Calculations with PBEsol in GPAW 26.7.0 provide the formation energy, volume per atom and density of 10 crystals of space group Cm that contain copper, which are given in the table below.

| crystal | formation energy (eV/atom) | volume per atom (Å³) | density (g/cm³) |
|---|---|---|---|
| Cu5Ag4Sn2Sb | 0.0613 | 15.991 | 9.59 |
| Ni3Cu5 | 0.0220 | 10.985 | 9.33 |
| Cu2HgSiTe3Se | -0.0663 | 25.996 | 6.53 |
| Cu4GeSnTe6 | -0.0830 | 27.044 | 6.20 |
| Cu2HgGeTe3S | -0.1445 | 25.685 | 6.59 |
| GaCuTeSe | -0.1582 | 20.487 | 6.89 |
| TaAl7CuMo2 | -0.2267 | 14.890 | 6.34 |
| Cu2HgGeTeS3 | -0.2621 | 21.535 | 6.02 |
| Al4Cu4PdSn | -0.2938 | 14.821 | 6.58 |
| Cu2HgSnSeS3 | -0.3269 | 21.745 | 5.93 |

In general, a higher formation energy goes together with a higher density. Cu2HgSiTe3Se and GaCuTeSe form an exception: with formation energy values of -0.0663 eV/atom and -0.1582 eV/atom, the density of Cu2HgSiTe3Se (6.53 g/cm³) is lower than that of GaCuTeSe (6.89 g/cm³). Cu5Ag4Sn2Sb shows the highest formation energy in the table (0.0613 eV/atom), while the lowest belongs to Cu2HgSnSeS3 (-0.3269 eV/atom).